**Table of mean nearest-neighbour distance and density of states near the Fermi level for films with (100) faces that contain nitrogen**

Quantum ESPRESSO was used with PBE to calculate mean nearest-neighbour distance and density of states near the Fermi level. The calculations cover 11 films with (100) faces that contain nitrogen. The table below gives the results.

```
crystal        crystal structure    film  mean nearest-neighbour distance (Å)  DOS within 0.2 eV of the Fermi level (states/eV per atom)
HfTiN(100)                Pmn2_1   6.3 Å                                2.040                                                      1.001
TaVN2(100)                  Imm2   7.2 Å                                2.056                                                      0.701
AlCu2IN2(100)              I-4m2   7.6 Å                                2.023                                                      0.650
ZrHf3N4(100)                Imm2   7.9 Å                                2.168                                                      0.574
Hf4N3(100)                I4/mmm   6.8 Å                                2.208                                                      0.556
Zr3Ti2N5(100)               C2/m  10.6 Å                                2.118                                                      0.450
Ti5C2N3(100)                C2/m  17.5 Å                                2.067                                                      0.438
Hf3NbN4(100)                C2/m  15.5 Å                                2.184                                                      0.423
ZrTiN2(100)                 C2/m  13.3 Å                                2.140                                                      0.379
TaWN2(100)                  Imm2   8.8 Å                                2.140                                                      0.363
Hf2CN(100)                  C2/m  14.6 Å                                2.231                                                      0.253
```

As a rule, the density of states near the Fermi level is lower in crystals whose mean nearest-neighbour distance is larger. Compare Hf4N3(100) with ZrTiN2(100). The mean nearest-neighbour distance is 2.208 Å for Hf4N3(100) and 2.140 Å for ZrTiN2(100), so it is larger for Hf4N3(100). The density of states near the Fermi level is 0.556 states/eV per atom for Hf4N3(100) and 0.379 states/eV per atom for ZrTiN2(100), which is higher for Hf4N3(100).